Using the unnamed code with rVV10, we computed shear modulus, volume per atom and density for 13 crystals of space group Cm. The values follow.

```
crystal	shear modulus (GPa)	volume per atom (Å³)	density (g/cm³)
Sc3BiTe2Se4	19.52	27.981	5.43
ZrSeS	22.82	24.640	4.54
W4Te5Se3	29.20	24.748	9.00
W3Te5Se	25.83	25.948	9.02
PtSeS	32.98	20.479	8.27
WMoTe4	25.10	26.732	8.18
Ga4SeS3	19.98	23.171	4.07
GeSnPb6Se8	13.36	31.462	6.82
Ga4TeSe2S	17.17	26.304	4.71
TiSn2TeSeS4	16.49	25.226	4.54
AsPN2F4	7.25	14.403	3.02
W4Te3S5	31.92	21.654	8.17
BiSb2AsS6	9.60	25.308	4.72
```

Broadly, a crystal with a higher density also has a higher shear modulus. One case against the tendency is GeSnPb6Se8 versus ZrSeS: density 6.82 g/cm³ against 4.54 g/cm³, but shear modulus 13.36 GPa against 22.82 GPa, so the shear modulus of GeSnPb6Se8 is lower. With 32.98 GPa, PtSeS tops the table in shear modulus. At the bottom is AsPN2F4, with 7.25 GPa.